Calculations with r2SCAN, run in VASP 6.6.1, gave the mean nearest-neighbour distance, density and band gap of 8 crystals of space group Cmc2_1, which are listed in the table. The column for mean atomic mass was filled in from the formulas, not from the calculations.

```
crystal     mean nearest-neighbour distance (Å)  density (g/cm³)  mean atomic mass (u)  band gap (eV)
Na2SiO3                                   1.841            2.661                  20.3          4.677
B3SbP2                                    1.998            4.393                  36.0          0.649
Sr2Nb2O7                                  2.013            5.136                  43.0          3.167
HfSi2C3                                   1.928            6.355                  45.1          0.546
Ni3PtSi4                                  2.302            7.867                  60.4          0.000
BaSrCdP2                                  2.853            4.614                  79.9          1.261
Hf3CoNiSi3                                2.431           10.236                  92.2          0.000
ZrHf3Si4                                  2.579            8.985                  92.4          0.000
```

We compared the 3 crystals that contain hafnium with the rest: their mean band gap was 0.182 eV, compared with 1.951 eV for the others. Across the table, the density was generally lower for crystals whose band gap was larger. The tendency did not hold for Sr2Nb2O7 and B3SbP2. Although the band gap of Sr2Nb2O7 was larger (3.167 eV, compared with 0.649 eV), its density came out higher (5.136 g/cm³, compared with 4.393 g/cm³).